We report here the band gap, minimum optical phonon frequency and volume per atom of 13 crystals of space group P4mm. Each value comes from a PBE calculation run in VASP.

<table>
<tr><th>crystal</th><th>band gap (eV)</th><th>min. optical phonon at Γ (cm⁻¹)</th><th>volume per atom (Å³)</th></tr>
<tr><td>Ca2Li2SbAs</td><td>0.799</td><td>−148.7</td><td>30.376</td></tr>
<tr><td>Na2Tl2PBr</td><td>0.267</td><td>−58.2</td><td>30.269</td></tr>
<tr><td>Na2Ca2SbAs</td><td>0.926</td><td>−55.5</td><td>32.930</td></tr>
<tr><td>Ca2Hg2SbAs</td><td>0.000</td><td>27.2</td><td>31.865</td></tr>
<tr><td>Ca2ZrHfO6</td><td>3.547</td><td>40.1</td><td>14.279</td></tr>
<tr><td>KIn2SbC</td><td>0.000</td><td>52.7</td><td>29.265</td></tr>
<tr><td>Hf2Si2PI</td><td>0.000</td><td>69.9</td><td>19.976</td></tr>
<tr><td>TiPtRuW</td><td>0.000</td><td>97.2</td><td>15.617</td></tr>
<tr><td>MnAlInCu</td><td>0.000</td><td>99.1</td><td>15.268</td></tr>
<tr><td>Ca2ZrTiO6</td><td>3.034</td><td>105.7</td><td>13.708</td></tr>
<tr><td>HfAlCu2</td><td>0.000</td><td>117.8</td><td>15.188</td></tr>
<tr><td>NbAlCoNi</td><td>0.000</td><td>155.2</td><td>13.007</td></tr>
<tr><td>TiAlCu2</td><td>0.000</td><td>171.9</td><td>13.963</td></tr>
</table>

When the crystals are compared pairwise, the one with the higher minimum optical phonon frequency mostly has the smaller volume per atom. Not every pair follows the rule. For TiPtRuW the minimum optical phonon frequency is 97.2 cm⁻¹ and for Ca2ZrHfO6 it is 40.1 cm⁻¹, yet the volume per atom of TiPtRuW (15.617 Å³) is larger than that of Ca2ZrHfO6 (14.279 Å³). The comparison of Na2Ca2SbAs with Ca2Li2SbAs also runs against the tendency. Although the minimum optical phonon frequency of Na2Ca2SbAs is higher (−55.5 cm⁻¹ against −148.7 cm⁻¹), its volume per atom of 32.930 Å³ is larger than the 30.376 Å³ found for Ca2Li2SbAs. The 3 crystals that contain arsenic have a mean minimum optical phonon frequency of −59.0 cm⁻¹, the others one of 85.1 cm⁻¹. The highest minimum optical phonon frequency in the table belongs to TiAlCu2, at 171.9 cm⁻¹, and the lowest to Ca2Li2SbAs, at −148.7 cm⁻¹.

When reading the phonon table, treat each negative frequency as an imaginary one. A structure with an imaginary frequency is not stable in this form.